### Volume per atom, lattice parameter c and Fermi velocity for a set of crystals of the NiAs type

Here are the volume per atom, lattice parameter c and Fermi velocity for 6 crystals of the NiAs type. All values were calculated with RPBE, using SIESTA 5.4.2.

| crystal | volume per atom (Å³) | c (Å) | mean Fermi velocity (×10⁵ m/s) |
|---|---|---|---|
| VN | 8.9 | 5.33 | 2.600 |
| NbN | 10.9 | 5.62 | 4.292 |
| HfN | 12.5 | 5.71 | 4.957 |
| NiSi | 13.2 | 4.85 | 6.725 |
| ZrC | 13.2 | 5.32 | 7.097 |
| GaAs | 20.9 | 6.44 | 7.320 |

Of all the crystals here, GaAs has the largest volume per atom (20.9 Å³), while VN has the smallest (8.9 Å³). Crystals with a higher Fermi velocity mostly have a larger volume per atom as well. On average, the volume per atom is 10.8 Å³ for the 3 crystals that contain nitrogen and 15.8 Å³ for the remaining ones.